We calculated the distance to the site's neighbours, density of states near the Fermi level and change in volume per atom of 7 point defects in crystals that contain chromium with PBEsol as implemented in Quantum ESPRESSO, and the table that follows reports the values obtained.

```
crystal     crystal structure                      defect  mean distance to neighbours (Å)  DOS within 0.4 eV of the Fermi level (states/eV per atom)  change in volume (%)
CrO2                 P4_2/mnm   V-doped, cell of 24 atoms                             1.88                                                        0.4                   0.6
TiCr3Al2C2               P3m1                    16.7% Nb                             2.15                                                        0.7                   4.2
Ta3CrMo2N6               P3m1                     16.7% O                             2.28                                                        0.5                   0.5
TiCrP                   P-62m                    11.1% As                             2.35                                                        0.6                   1.4
Cr                        bcc                    3.12% Ti                             2.49                                                        0.7                   1.0
Cr3Ge                   Pm-3n                     16.7% V                             2.65                                                        0.7                   1.6
NbCr2             cubic Laves  Hf-doped, cell of 24 atoms                             2.90                                                        1.0                   0.7
```

As a rule, though not without exceptions, the crystals with a higher density of states near the Fermi level are also those with a larger distance to the site's neighbours. Not all crystals follow the trend, as TiCr3Al2C2 with 16.7% Nb and TiCrP with 11.1% As show. The density of states near the Fermi level is higher for TiCr3Al2C2 with 16.7% Nb (0.7 states/eV per atom versus 0.6 states/eV per atom), but the distance to the site's neighbours of TiCr3Al2C2 with 16.7% Nb, 2.15 Å, is smaller than that of TiCrP with 11.1% As, 2.35 Å. The density of states near the Fermi level of Hf-doped NbCr2, 1.0 states/eV per atom, is the highest in the set, whereas that of V-doped CrO2, 0.4 states/eV per atom, is the lowest.